## Crystals that contain scandium: calculated shear modulus, elastic constant C11 and elastic constant C13

The table lists 10 crystals that contain scandium with their shear modulus, elastic constant C11 and elastic constant C13, calculated with MACE-MPA-0 in MACE 0.3.16.

```json
[
  {"crystal": "ScMnBC (P4mm)", "shear modulus (GPa)": 48.2, "C11 (GPa)": 205.0, "C13 (GPa)": 62.72},
  {"crystal": "LaSc2BO6 (R32)", "shear modulus (GPa)": 39.4, "C11 (GPa)": 209.2, "C13 (GPa)": 57.99},
  {"crystal": "Sc3NO3 (R-3m)", "shear modulus (GPa)": 59.1, "C11 (GPa)": 233.7, "C13 (GPa)": 105.10},
  {"crystal": "La2ScInO6 (R3)", "shear modulus (GPa)": 54.3, "C11 (GPa)": 239.7, "C13 (GPa)": 56.68},
  {"crystal": "Sc2AlInO6 (P-6m2)", "shear modulus (GPa)": 63.4, "C11 (GPa)": 245.7, "C13 (GPa)": 110.01},
  {"crystal": "ScAlIn2O6 (P-6m2)", "shear modulus (GPa)": 68.9, "C11 (GPa)": 248.2, "C13 (GPa)": 99.75},
  {"crystal": "ScGa2InO6 (P-3m1)", "shear modulus (GPa)": 74.5, "C11 (GPa)": 256.6, "C13 (GPa)": 120.09},
  {"crystal": "ScPt5 (P6/mmm)", "shear modulus (GPa)": 58.5, "C11 (GPa)": 275.6, "C13 (GPa)": 125.00},
  {"crystal": "ScTaBO (P-6m2)", "shear modulus (GPa)": 117.4, "C11 (GPa)": 399.4, "C13 (GPa)": 174.75},
  {"crystal": "ScTaGe2O8 (I-4)", "shear modulus (GPa)": 78.5, "C11 (GPa)": 400.2, "C13 (GPa)": 123.26}
]
```

A higher elastic constant C11 tends to go with a higher elastic constant C13 in this table. For La2ScInO6 and ScMnBC, the elastic constant C11 is 239.7 GPa and 205.0 GPa, and the elastic constant C13 is 56.68 GPa and 62.72 GPa. Here the crystal with the higher elastic constant C11 has the lower elastic constant C13, against the tendency. With elastic constants C11 of 399.4 GPa and 400.2 GPa, ScTaBO and ScTaGe2O8 are almost equal in this respect. Their elastic constants C13, 174.75 GPa and 123.26 GPa, are not. Whether every crystal listed here can actually be made is not settled by these calculations, and some are purely hypothetical.